Crystals of two elements: density of states near the Fermi level and Fermi velocity

For 9 crystals of two elements we calculated the density of states near the Fermi level and Fermi velocity with WC in FLEUR MaX-R8.1. The values are set out in the following table. Structural relaxation was carried out separately, with r2SCAN, prior to these calculations. Mean atomic mass is included for reference. It is set by the formula and is not a calculated quantity.

| crystal | structure | DOS within 0.2 eV of the Fermi level (states/eV per atom) | mean atomic mass (u) | mean Fermi velocity (×10⁵ m/s) |
|---|---|---|---|---|
| Li3La | Cu3Au type | 1.6 | 39.93 | 1.278 |
| Li3La | Fm-3m | 1.2 | 39.93 | 2.067 |
| ScAl | Fd-3m | 1.3 | 35.97 | 2.867 |
| TiMo | R-3m | 1.3 | 71.91 | 4.035 |
| TiMo | Cmmm | 1.2 | 71.91 | 4.423 |
| SiGe | I-4m2 | 0.4 | 50.36 | 12.994 |
| NaHg | CsCl type | 0.4 | 111.79 | 10.596 |
| ZnAl | Fd-3m | 0.3 | 46.18 | 13.402 |
| MgPt | CsCl type | 0.5 | 109.69 | 6.787 |

Broadly, Fermi velocity and density of states near the Fermi level move in opposite directions: where the Fermi velocity is higher, the density of states near the Fermi level is usually lower. This does not hold for every pair. TiMo (R-3m) has the higher Fermi velocity (4.035 ×10⁵ m/s against 2.067 ×10⁵ m/s for Li3La (Fm-3m)), yet its density of states near the Fermi level is higher: 1.3 states/eV per atom against 1.2 states/eV per atom. At the top of the range for Fermi velocity is ZnAl, with 13.402 ×10⁵ m/s. At the bottom is Li3La (Cu3Au type), with 1.278 ×10⁵ m/s.